The table that follows reports the Young's modulus, volume per atom, bulk modulus and density of 11 crystals of space group Cmcm, each calculated with MACE-MPA-0+D3(BJ) in MACE 0.3.16.

```
crystal    Young's modulus (GPa)  volume per atom (Å³)  bulk modulus (GPa)  density (g/cm³)
CuAgS                      27.47                17.940                  39             6.28
CuAgSe                     43.72                19.294                  44             7.18
SrAgPO4                    61.16                14.252                  85             4.83
CdAgPO4                    82.63                12.719                 105             5.88
SnPbO3                    118.11                14.299                  87             8.68
PbGeO3                    153.66                12.541                 113             8.68
SiPbO3                    181.66                11.383                 123             8.27
BaSrZr2O6                 201.62                14.660                 150             5.70
Lu3NbO7                   202.19                12.476                 165             8.83
Ge3N2O3                   215.49                10.915                 153             5.59
BaSrHf2O6                 231.54                14.198                 161             7.93
```

As a rule, though not without exceptions, a higher bulk modulus goes along with a higher Young's modulus in this set. The trend does not hold for CdAgPO4 and SnPbO3. Although the bulk modulus of CdAgPO4, 105 GPa, is higher than that of SnPbO3, 87 GPa, its Young's modulus is lower, at 82.63 GPa against 118.11 GPa.

The highest bulk modulus in the table belongs to Lu3NbO7 (165 GPa), and the lowest belongs to CuAgS (39 GPa). For the 4 crystals that contain silver, the mean bulk modulus comes to 68 GPa, against 136 GPa for all others.